In VASP 6.6.1, with r2SCAN, the transverse speed of sound, mean nearest-neighbour distance, elastic constant C33 and elastic constant C44 were calculated for 8 crystals that contain silicon, and the table reports the results.

```
crystal           transverse speed of sound (km/s)  mean nearest-neighbour distance (Å)  C33 (GPa)  C44 (GPa)
HfWSi (P3m1)                                   1.7                               2.5445      263.2       90.1
Si13Sn (R3)                                    4.9                               2.3650      195.4       58.7
SiO2 (rutile)                                  7.3                               1.7619      774.3      259.3
CdSiP2 (I-42d)                                 3.3                               2.3323      110.4       58.6
Si2PbC3 (P6_3mc)                               4.4                               1.9254      435.4       96.0
SiC3 (P-4m2)                                   9.1                               1.6932      699.8      320.7
Si7Sn (P-4m2)                                  4.5                               2.3940      150.2       71.4
Mg4SiGe (P4/mmm)                               4.4                               2.7438      126.8       49.4
```

In general, a higher elastic constant C44 goes with a smaller mean nearest-neighbour distance in this table. The tendency does not hold for HfWSi and CdSiP2. Of the two, HfWSi has the higher elastic constant C44 (90.1 GPa against 58.6 GPa), while its mean nearest-neighbour distance is larger: 2.5445 Å against 2.3323 Å. The largest mean nearest-neighbour distance in the table belongs to Mg4SiGe (2.7438 Å), the smallest to SiC3 (1.6932 Å).